Calculated values of volume per atom and density for crystals that contain silicon

The following table contains calculated volume per atom and density for 18 crystals that contain silicon. The calculations were done with PET-OMAD-S in UPET 0.3.1.

```json
[
  {"crystal": "SiGeC14 (Imm2)", "volume per atom (Å³)": 6.986, "density (g/cm³)": 3.995},
  {"crystal": "ZrSi5N8 (I-4)", "volume per atom (Å³)": 10.557, "density (g/cm³)": 3.861},
  {"crystal": "CoNi3Si4 (R3)", "volume per atom (Å³)": 10.962, "density (g/cm³)": 6.577},
  {"crystal": "TaSiC2 (P6_3mc)", "volume per atom (Å³)": 12.220, "density (g/cm³)": 7.917},
  {"crystal": "Si2C (Imma)", "volume per atom (Å³)": 12.232, "density (g/cm³)": 3.085},
  {"crystal": "W3Si4Ge2 (Cm)", "volume per atom (Å³)": 13.883, "density (g/cm³)": 10.754},
  {"crystal": "NbIrSi (Pnma)", "volume per atom (Å³)": 14.636, "density (g/cm³)": 11.845},
  {"crystal": "Pd3Pt5Si8 (Pm)", "volume per atom (Å³)": 14.752, "density (g/cm³)": 10.689},
  {"crystal": "ZrTi6PtSi8 (Pm)", "volume per atom (Å³)": 14.852, "density (g/cm³)": 5.578},
  {"crystal": "TaVSi (P4/nmm)", "volume per atom (Å³)": 15.228, "density (g/cm³)": 9.450},
  {"crystal": "ZrTiW2Si4 (Pmm2)", "volume per atom (Å³)": 15.468, "density (g/cm³)": 8.308},
  {"crystal": "TiSi2O6 (C222)", "volume per atom (Å³)": 15.712, "density (g/cm³)": 2.349},
  {"crystal": "ZrHfV2Si2Ge2 (Pmm2)", "volume per atom (Å³)": 15.934, "density (g/cm³)": 7.465},
  {"crystal": "ZrTa3Si2Ge2 (Fmmm)", "volume per atom (Å³)": 16.461, "density (g/cm³)": 10.536},
  {"crystal": "Ta3Si (P4_2/n)", "volume per atom (Å³)": 16.546, "density (g/cm³)": 14.325},
  {"crystal": "Au3Si (Fm-3m)", "volume per atom (Å³)": 16.622, "density (g/cm³)": 15.460},
  {"crystal": "Si2As2O (Cmc2_1)", "volume per atom (Å³)": 19.628, "density (g/cm³)": 3.757},
  {"crystal": "Si3Ge11 (Cm)", "volume per atom (Å³)": 22.080, "density (g/cm³)": 4.744}
]
```

Of the crystals in the table, Si3Ge11 has the largest volume per atom (22.080 Å³) and SiGeC14 the smallest (6.986 Å³). Within this set, the volume per atom and the density vary without any evident connection. To convert, I divide the mean atomic mass, in u, by the volume per atom, in Å³, and multiply by 1.6605. The result is the density in g/cm³. Separating the 3 crystals that contain carbon from the rest gives mean volumes per atom of 10.479 Å³ and 15.555 Å³, respectively. These calculations do not show whether all of these crystals can be made. Some of them exist only on paper.